Calculated outward shift of the neighbours, density of states near the Fermi level and maximum shift of a host atom for carbon vacancies in crystals that contain carbon

Using PBE in VASP 6.6.1, we calculated the outward shift of the neighbours, density of states near the Fermi level and maximum shift of a host atom of 9 carbon vacancies in crystals that contain carbon, which the table below summarizes.

```
crystal     crystal structure                                                                defect  mean outward shift of neighbours (Å)  DOS within 0.4 eV of the Fermi level (states/eV per atom)  max. shift of a host atom (Å)
Si3C                     P3m1                             C vacancy (site 2 of 2), cell of 31 atoms                                 -0.27                                                      0.175                          1.371
Si4GeSn2C5               P3m1                             C vacancy (site 2 of 5), cell of 35 atoms                                 -0.22                                                      0.150                          1.281
TaSiC2                   P3m1                            C vacancy (next to 4 Ta), cell of 31 atoms                                 -0.19                                                      0.231                          0.271
TiTaSiC3                 Imm2                   C vacancy (next to 2 Si and 2 Ta), cell of 29 atoms                                 -0.03                                                      0.373                          0.168
NbC                    I4/mmm  C vacancy, +1.6% biaxial strain in the (001) plane, cell of 31 atoms                                  0.14                                                      0.387                          0.149
MoSi2C3                  P3m1                             C vacancy (site 2 of 6), cell of 47 atoms                                  0.08                                                      0.290                          0.124
ZrHfC2                 P4/mmm                   C vacancy (next to 4 Hf and 2 Zr), cell of 31 atoms                                  0.08                                                      0.206                          0.089
ZrC                 rock salt                                           C vacancy, cell of 31 atoms                                  0.08                                                      0.227                          0.082
Nb3W2C2N3                P3m1                             C vacancy (site 1 of 2), cell of 39 atoms                                  0.01                                                      0.275                          0.025
```

The C vacancy in NbC has the largest outward shift of the neighbours in the table, and the C vacancy in Si3C has the smallest outward shift of the neighbours. The maximum shift of a host atom mostly decreases as the outward shift of the neighbours increases. Compared with the C vacancy in Nb3W2C2N3, the C vacancy in NbC has a larger outward shift of the neighbours (0.14 Å against 0.01 Å) but a larger maximum shift of a host atom (0.149 Å against 0.025 Å), contrary to the trend. Separating the 5 crystals that contain silicon from the rest gives a mean outward shift of the neighbours of -0.13 Å for this group and 0.08 Å for the remainder.